Calculated band gap, ionisation energy and electron affinity of films with (001) faces

We calculated the band gap, ionisation energy and electron affinity of 8 films with (001) faces with SCAN, using VASP 6.6.1. The results are collected in the table. All structures come from a preceding relaxation carried out with PBE.

| crystal | crystal structure | film | band gap (eV) | ionisation energy (eV) | electron affinity (eV) |
|---|---|---|---|---|---|
| Mg2ZnO3(001) | Immm | 18.1 Å | 1.918 | 4.601 | 2.683 |
| TlI(001) | rock salt | 14.2 Å | 2.795 | 5.673 | 2.878 |
| Si(001) | diamond | 6.8 Å, H-capped | 1.966 | 5.540 | 3.574 |
| CaWO4(001) | I4_1/a | 8.6 Å | 4.328 | 7.994 | 3.666 |
| SnTe(001) | rock salt | 12.8 Å | 0.457 | 4.131 | 3.674 |
| PbSe(001) | rock salt | 15.5 Å | 0.964 | 4.758 | 3.794 |
| TiO2(001) | Pbcn | 4.9 Å | 2.874 | 7.370 | 4.495 |
| GeO2(001) | P4_12_12 | 9.1 Å | 2.227 | 8.464 | 6.237 |

Of the crystals in the table, CaWO4(001) has the largest band gap (4.328 eV) and SnTe(001) the smallest (0.457 eV). If one sorts the crystals by band gap, the ionisation energy mostly increases along with it: a larger band gap tends to come with a higher ionisation energy. The tendency does not hold for TiO2(001) and GeO2(001). With 2.874 eV against 2.227 eV, TiO2(001) has the larger band gap, but with 7.370 eV against 8.464 eV, its ionisation energy is lower. Averaged over the 4 crystals that contain oxygen, the band gap is 2.837 eV. The remaining crystals give a mean of 1.545 eV.